Results for the elastic constant C12 and elastic constant C44 of crystals of two elements

Using UPET and PET-MAD-S 1.6, we determined the elastic constant C12 and elastic constant C44 of 12 crystals of two elements. The table summarizes these results.

```
crystal             C12 (GPa)  C44 (GPa)
Nb7Mo (I4/mmm)         113.54         13
NaSn3 (Cu3Au type)      31.02         19
GaSe (rock salt)        46.56         27
Si3P4 (P31c)            44.99         32
LuAg (CsCl type)        61.74         40
Sn3N4 (P31c)            90.22         44
Cu3Ge (Cu3Au type)     101.85         51
ReO3 (ReO3 type)        72.98         76
SiO2 (Fd-3m)           128.60         81
SiC (R-3m)              89.46         98
Ta8C5 (R-3m)           134.07        118
V4N5 (I4/m)            141.58        162
```

The extremes of the elastic constant C12 were 141.58 GPa for V4N5 and 31.02 GPa for NaSn3. The data showed a general tendency for the elastic constant C12 to be higher where the elastic constant C44 was higher. One deviation concerned LuAg and Nb7Mo. Although LuAg had the higher elastic constant C44, with 40 GPa against 13 GPa, its elastic constant C12 (61.74 GPa) was lower than that of Nb7Mo (113.54 GPa).